For 9 crystals of three elements, the band gaps given here come from HSE06 calculations run in VASP. Before these calculations, all structures had been relaxed with r2SCAN. The mean atomic mass is not a calculated result but follows from the formula.

```
crystal   structure  band gap (eV)  mean atomic mass (u)
LiInO2         R-3m            3.9                 38.44
In2BP3        I-4m2            1.1                 55.56
TiSiO4        I-4m2            3.6                 23.32
Zn3SiSe        P3m1            0.0                 60.64
Ga5In3N8       P3m1            1.3                 50.32
LuInN2       P4/mmm            0.7                 79.45
AuBSe2         P3m1            0.0                 91.43
Hf2NbC3      I4/mmm            0.0                 80.99
MgSnO3         Cmcm            3.8                 38.20
```

For the 3 crystals that contain oxygen, the mean band gap comes to 3.8 eV, while the other crystals give 0.5 eV. A higher mean atomic mass generally goes with a smaller band gap across these crystals. The tendency does not hold for LiInO2 and TiSiO4. With a higher mean atomic mass (38.44 u against 23.32 u), LiInO2 still has a larger band gap (3.9 eV against 3.6 eV).